**Computed mean nearest-neighbour distance, band gap and density, crystals of space group I-4m2**

The table below lists the mean nearest-neighbour distance, band gap and density of 7 crystals of space group I-4m2, which we calculate with SCAN+rVV10 in VASP. The mean atomic mass needs no calculation, since the formula fixes it.

```
crystal    mean nearest-neighbour distance (Å)  mean atomic mass (u)  band gap (eV)  density (g/cm³)
Al3AsP2                                  2.384                 36.30           1.76              2.9
ZrTiO4                                   1.981                 33.85           2.64              4.4
Ga3AsP2                                  2.376                 57.67           1.64              4.6
TiSnO4                                   1.983                 38.43           2.79              5.1
In3AsP2                                  2.563                 80.22           0.62              5.1
SrTiNiAs2                                2.618                 68.80           0.00              5.7
SrTaNiAs2                                2.646                 95.42           0.00              7.8
```

Crystals with a larger band gap mostly have a smaller mean nearest-neighbour distance. Compare Al3AsP2 with Ga3AsP2: Al3AsP2 has the larger band gap, 1.76 eV against 1.64 eV, while its mean nearest-neighbour distance of 2.384 Å is larger than the 2.376 Å of Ga3AsP2. We see a steady fall of the band gap in the series Al3AsP2 1.76 eV, Ga3AsP2 1.64 eV, In3AsP2 0.62 eV, in which one element moves down its group.